**Point defects in crystals that contain silicon compared by substitution energy and distance to the site's neighbours**

Listed below are 9 point defects in crystals that contain silicon together with their substitution energy and distance to the site's neighbours, as calculated in the unnamed plane-wave code at the r2SCAN level.

```
crystal    crystal structure                      defect  substitution energy (eV)  mean distance to neighbours (Å)
Rh3Si2                 P-3m1  Pt-doped, cell of 30 atoms                     0.225                           2.6835
ZrTiSi4                 Amm2  As-doped, cell of 30 atoms                     0.240                           2.7881
MoSi5C6                   Cm   B-doped, cell of 36 atoms                     0.397                           2.0572
Co3NiSi8                Pmmm  Ga-doped, cell of 24 atoms                     0.659                           2.3842
Si5Sn2                   R3m  Sb-doped, cell of 42 atoms                     0.663                           2.5911
SiGe4SnN8                I-4  In-doped, cell of 28 atoms                     1.830                           2.1034
WSi2                  I4/mmm  Pd-doped, cell of 27 atoms                     2.161                           2.6424
SiGeO4                  Cmmm   F-doped, cell of 24 atoms                     2.756                           2.0050
SiC              zinc blende  Cu-doped, cell of 54 atoms                     5.183                           2.0039
```

Of the crystals listed, As-doped ZrTiSi4 has the largest distance to the site's neighbours (2.7881 Å) and Cu-doped SiC the smallest (2.0039 Å). There is a tendency, rather than a strict rule, for a larger distance to the site's neighbours to accompany a lower substitution energy. One case running against this is Pd-doped WSi2, whose distance to the site's neighbours (2.6424 Å) exceeds that of B-doped MoSi5C6 (2.0572 Å) while its substitution energy (2.161 eV) is higher than that of B-doped MoSi5C6 (0.397 eV). The distance to the site's neighbours hardly separates F-doped SiGeO4 (2.0050 Å) from Cu-doped SiC (2.0039 Å). The substitution energy, by contrast, does: 2.756 eV against 5.183 eV.